### Crystals that contain indium: effective hole mass, effective electron mass, formation energy and mean nearest-neighbour distance

Calculated values of effective hole mass, effective electron mass, formation energy and mean nearest-neighbour distance are given below for 8 crystals that contain indium. All were obtained with PBE using Quantum ESPRESSO.

```
crystal      structure  hole mass (mₑ)  electron mass (mₑ)  formation energy (eV/atom)  mean nearest-neighbour distance (Å)
AlGaIn2O6        P-6m2            1.92                0.23                      -1.970                               1.9837
Sc3InN4          Pm-3m            0.55                0.31                      -1.316                               2.2821
YIn4N5            I4/m            0.58                0.10                      -0.111                               2.3018
TaInSn2O6       P4/mmm            0.68                0.26                      -1.670                               2.1628
Al2Ga2InAs5         Cm            0.10                0.04                      -0.374                               2.4979
Sc3AlInN5           Cm            0.50                0.61                      -1.245                               2.1475
Y2In3BP6            Cm            0.37                0.32                      -0.383                               2.4107
Ca2TaInO6       P4/mmm            0.63                0.46                      -2.487                               2.1368
```

The mean nearest-neighbour distance ranges from 1.9837 Å for AlGaIn2O6 to 2.4979 Å for Al2Ga2InAs5. The mean nearest-neighbour distance is mostly larger where the formation energy is higher. An exception is formed by AlGaIn2O6 and Ca2TaInO6: the formation energy of AlGaIn2O6 (-1.970 eV/atom) is higher than that of Ca2TaInO6 (-2.487 eV/atom), yet its mean nearest-neighbour distance (1.9837 Å) is smaller than that of Ca2TaInO6 (2.1368 Å).